## Calculated maximum gap near the Fermi level and outward shift of the neighbours across point defects in crystals that contain indium

Covered here: 10 point defects in crystals that contain indium, each with its maximum gap near the Fermi level and outward shift of the neighbours as calculated by PBEsol in GPAW.

\begin{tabular}{lrrrr}
\hline
crystal & crystal structure & defect & max. gap near the Fermi level (eV) & mean outward shift of neighbours (Å) \\
\hline
Zn2InCuSe4 & I-42m & Cu vacancy, cell of 31 atoms & 0.579 & -0.12 \\
AlInP2 & R3m & P-on-In antisite, cell of 28 atoms & 0.834 & -0.10 \\
Al2InAsP2 & Imm2 & In vacancy, cell of 29 atoms & 0.748 & -0.33 \\
In2AsP & P-4m2 & P vacancy, cell of 31 atoms & 0.467 & -0.27 \\
InBiSe3 & – & In vacancy, sheet, cell of 19 atoms & 0.773 & 0.24 \\
In5As2P3 & Cm & P vacancy (site 2 of 3), cell of 29 atoms & 0.529 & -0.28 \\
Al2GaInSe6 & Pm & Se vacancy (site 5 of 6), cell of 29 atoms & 0.744 & 0.00 \\
Al3InN4 & P-43m & Al vacancy, cell of 31 atoms & 1.659 & 0.31 \\
GaInCu2Te4 & I-4 & In vacancy, cell of 31 atoms & 0.260 & -0.28 \\
ScAl2InO6 & R3 & In-on-Al antisite (site 1 of 2), cell of 40 atoms & 3.393 & 0.17 \\
\hline
\end{tabular}

Across the table, outward shift of the neighbours mostly increases along with maximum gap near the Fermi level, so a larger maximum gap near the Fermi level tends to mean a larger outward shift of the neighbours. Consider the In vacancy in Al2InAsP2 and the P vacancy in In2AsP. Although the maximum gap near the Fermi level of the In vacancy in Al2InAsP2 is larger (0.748 eV against 0.467 eV), its outward shift of the neighbours is smaller: -0.33 Å against -0.27 Å. Close in maximum gap near the Fermi level, at 0.748 eV and 0.744 eV, the crystals the In vacancy in Al2InAsP2 and the Se vacancy in Al2GaInSe6 still differ markedly in outward shift of the neighbours, with -0.33 Å and 0.00 Å.